**Computed change in volume per atom, gap between filled and empty levels and maximum atomic spin moment across cadmium-doped crystals**

For 11 cadmium-doped crystals, we calculated the change in volume per atom, gap between filled and empty levels and maximum atomic spin moment using PBEsol as implemented in GPAW 26.7.0, and the results are collected here.

| crystal | crystal structure | defect | change in volume (%) | gap between filled and empty levels (eV) | max. spin moment of an atom (μB) |
|---|---|---|---|---|---|
| AlN | zinc blende | Cd-doped, cell of 54 atoms | 1.54 | 0.00 | 0.066 |
| LiAlH4 | P-43m | Cd-doped, cell of 48 atoms | 1.16 | 0.00 | 0.069 |
| In2O3 | R-3c | Cd-doped, cell of 30 atoms | 0.57 | 0.00 | 0.097 |
| LaYAl2O6 | R32 | Cd-doped, cell of 40 atoms | 4.07 | 0.00 | 0.119 |
| Li2S | antifluorite | Cd-doped, cell of 48 atoms | 2.54 | 0.15 | 0.153 |
| Ga2TeS2 | I4_1md | Cd-doped, cell of 30 atoms | 1.44 | 0.00 | 0.168 |
| Cu3AgI4 | P-43m | Cd-doped, cell of 32 atoms | 1.82 | 0.00 | 0.169 |
| AlF3 | Cmcm | Cd-doped, cell of 24 atoms | 4.18 | 0.00 | 0.182 |
| LiCl | R-3m | Cd-doped, +1% biaxial strain in the (111) plane, cell of 32 atoms | 2.81 | 0.02 | 0.261 |
| NaHF2 | R-3m | Cd-doped, cell of 32 atoms | 4.10 | 0.06 | 0.267 |
| CoCO3 | R-3c | Cd-doped, cell of 40 atoms | 3.27 | 0.14 | 2.544 |

The maximum atomic spin moment ranges from 0.066 μB for Cd-doped AlN to 2.544 μB for Cd-doped CoCO3. As a general tendency, the change in volume per atom is larger in crystals whose maximum atomic spin moment is larger. For Cd-doped Cu3AgI4 and Cd-doped LaYAl2O6 the pattern is reversed: Cd-doped Cu3AgI4 leads in maximum atomic spin moment (0.169 μB against 0.119 μB), yet its change in volume per atom is smaller (1.82 % against 4.07 %). Cd-doped CoCO3 and Cd-doped AlF3 do not follow the tendency either, since Cd-doped CoCO3 has the larger maximum atomic spin moment (2.544 μB vs. 0.182 μB) while its change in volume per atom is smaller than that of Cd-doped AlF3 (3.27 % vs. 4.18 %).